## Minimum optical phonon frequency and elastic constant C11 in a set of crystals of space group I-4 that contain arsenic

This entry holds the minimum optical phonon frequency and elastic constant C11 of 7 crystals of space group I-4 that contain arsenic, as calculated with PET-MAD-S 1.6+D3(BJ) in UPET.

```
crystal    min. optical phonon at Γ (cm⁻¹)  C11 (GPa)
InAsS4                                80.9         37
GaAsS4                                99.9         44
Al5Sb4As                              80.9         89
Ga4InAs5                              79.4        105
Ga4SbAsP2                             79.4        107
AlGa4As5                              92.0        114
Al5AsN4                              211.7        278
```

The highest elastic constant C11 in the table belongs to Al5AsN4 (278 GPa), the lowest to InAsS4 (37 GPa). Knowing the elastic constant C11 of a crystal here says little about its minimum optical phonon frequency.